**Crystals that contain lead, volume per atom and density of states near the Fermi level**

For 18 crystals that contain lead I calculated the volume per atom and density of states near the Fermi level with LDA, running the calculations in VASP. The table lists the results. Unlike the other columns, the mean atomic mass needs no calculation beyond the formula.

| crystal | structure | volume per atom (Å³) | DOS within 0.2 eV of the Fermi level (states/eV per atom) | mean atomic mass (u) |
|---|---|---|---|---|
| TiVPb2O6 | P4/mmm | 11.4 | 0.3 | 61 |
| GePb3 | P2/m | 27.0 | 0.5 | 174 |
| LaAlPb | I4_1md | 26.8 | 0.4 | 124 |
| CaCdPb | P-62m | 25.8 | 0.2 | 120 |
| TiTaPb2O6 | P4/mmm | 12.4 | 0.3 | 74 |
| PtPb4 | Ccce | 26.3 | 0.4 | 205 |
| MnAgPtPb | F-43m | 17.1 | 0.4 | 141 |
| ZnPdRuPb | P4mm | 15.7 | 0.4 | 120 |
| CoPb | P6/mmm | 17.3 | 0.8 | 133 |
| Si2Ge2PbC | Imm2 | 19.3 | 0.0 | 70 |
| Si3Sn2Pb3 | P3m1 | 30.0 | 0.1 | 118 |
| ZnCu2PbS4 | I-42m | 19.6 | 0.2 | 66 |
| CaRu2PbO6 | I-42m | 11.4 | 0.8 | 55 |
| BaPbH4 | P-6m2 | 13.6 | 0.1 | 58 |
| CaVPbO4 | I4mm | 12.2 | 0.3 | 52 |
| ZnPbSeS | P4/mmm | 21.9 | 0.2 | 96 |
| AgPtPb | Imma | 19.2 | 0.6 | 170 |
| Ti4ZnPbN2 | P-6m2 | 13.5 | 0.6 | 62 |

The mean atomic mass hardly differs between ZnPdRuPb and Si3Sn2Pb3, at 120 u and 118 u, yet the volume per atom is 15.7 Å³ for ZnPdRuPb and 30.0 Å³ for Si3Sn2Pb3. Most crystals with a higher mean atomic mass also come out with a larger volume per atom. Against this tendency, the volume per atom of AgPtPb (19.2 Å³) is smaller than that of Si3Sn2Pb3 (30.0 Å³), although AgPtPb has a higher mean atomic mass (170 u against 118 u). Of the crystals in the table, 4 contain oxygen. Their mean volume per atom is 11.8 Å³, while the others average 20.9 Å³.